### Worked example with crystals that contain cobalt and their bulk modulus, net spin moment per atom and Poisson's ratio

Each row of the table below is one of 15 crystals that contain cobalt. The columns give the bulk modulus, net spin moment per atom and Poisson's ratio, which we calculated with PBE in the unnamed plane-wave code.

```
crystal,bulk modulus (GPa),net moment per atom (μB),Poisson's ratio
CoAu (P4/mmm),158.69,0.9,0.350
Fe4Co3Ni (I4/mmm),188.72,2.1,0.345
GaFe2Co (P4/mmm),177.60,1.5,0.341
Al2CoPt (P4/mmm),178.65,0.2,0.336
Ti2CoSi (F-43m),155.25,0.7,0.335
ZnFe2Co (P4/mmm),166.90,1.7,0.318
CrCo2Si (Heusler),225.85,1.0,0.314
Ta4Co7Ge6 (Im-3m),200.99,0.3,0.310
TiCo2Sn (Heusler),165.86,0.5,0.298
MnCo2Si (Heusler),220.78,1.2,0.287
Co3Au (Cu3Au type),185.52,1.3,0.286
Eu3CoO4 (Pm-3m),107.85,2.8,0.279
MnCo (CsCl type),197.74,2.0,0.273
Be3CoO4 (I-42m),186.46,0.4,0.272
Al8Fe4CoNi3 (Pm-3m),164.18,0.0,0.227
```

We looked for a trend between the bulk modulus and the Poisson's ratio and did not find one in this table. Of all the crystals, CrCo2Si had the highest bulk modulus (225.85 GPa), while Eu3CoO4 had the lowest (107.85 GPa).